For 12 crystals of space group R-3m, we collect here the minimum direct gap, volume per atom and density as calculated with PBE using VASP. The mean atomic mass is not a calculated result but follows directly from the chemical formula. It is worth keeping in mind that such calculations say nothing about whether every one of these crystals can be made. Some are known only on paper.

```json
[
  {"crystal": "Cs4HfSnI12", "mean atomic mass (u)": 130.65, "minimum direct gap (eV)": 0.63, "volume per atom (Å³)": 48.3, "density (g/cm³)": 4.5},
  {"crystal": "Cs4NbTlBr12", "mean atomic mass (u)": 99.32, "minimum direct gap (eV)": 0.66, "volume per atom (Å³)": 40.7, "density (g/cm³)": 4.1},
  {"crystal": "Ca2TeO", "mean atomic mass (u)": 55.94, "minimum direct gap (eV)": 0.67, "volume per atom (Å³)": 22.3, "density (g/cm³)": 4.2},
  {"crystal": "Mg2AsBr", "mean atomic mass (u)": 50.86, "minimum direct gap (eV)": 0.83, "volume per atom (Å³)": 23.3, "density (g/cm³)": 3.6},
  {"crystal": "NaSbSe2", "mean atomic mass (u)": 75.67, "minimum direct gap (eV)": 0.94, "volume per atom (Å³)": 26.5, "density (g/cm³)": 4.7},
  {"crystal": "CdPbS2", "mean atomic mass (u)": 95.93, "minimum direct gap (eV)": 1.13, "volume per atom (Å³)": 23.8, "density (g/cm³)": 6.7},
  {"crystal": "Sc8AlGaN10", "mean atomic mass (u)": 29.82, "minimum direct gap (eV)": 1.14, "volume per atom (Å³)": 11.1, "density (g/cm³)": 4.5},
  {"crystal": "YbPbTe2", "mean atomic mass (u)": 158.86, "minimum direct gap (eV)": 1.39, "volume per atom (Å³)": 34.0, "density (g/cm³)": 7.8},
  {"crystal": "Ga3NO3", "mean atomic mass (u)": 38.74, "minimum direct gap (eV)": 1.67, "volume per atom (Å³)": 10.7, "density (g/cm³)": 6.0},
  {"crystal": "Al2Ga2C3", "mean atomic mass (u)": 32.78, "minimum direct gap (eV)": 1.89, "volume per atom (Å³)": 12.2, "density (g/cm³)": 4.5},
  {"crystal": "B4C3", "mean atomic mass (u)": 11.32, "minimum direct gap (eV)": 2.34, "volume per atom (Å³)": 6.4, "density (g/cm³)": 3.0},
  {"crystal": "BaMgF4", "mean atomic mass (u)": 39.60, "minimum direct gap (eV)": 5.55, "volume per atom (Å³)": 15.5, "density (g/cm³)": 4.3}
]
```

The minimum direct gap spans from 0.63 eV for Cs4HfSnI12 up to 5.55 eV for BaMgF4. Broadly, crystals with a larger minimum direct gap tend to have a smaller volume per atom. Not every crystal follows this pattern. Compare YbPbTe2 and Ca2TeO, whose minimum direct gap values are 1.39 eV and 0.67 eV, respectively. Although the minimum direct gap of YbPbTe2 is larger, its volume per atom (34.0 Å³) is larger than that of Ca2TeO (22.3 Å³). Likewise, the minimum direct gap of BaMgF4 (5.55 eV) is larger than that of Ga3NO3 (1.67 eV), even though the volume per atom of BaMgF4 is larger: 15.5 Å³ against 10.7 Å³.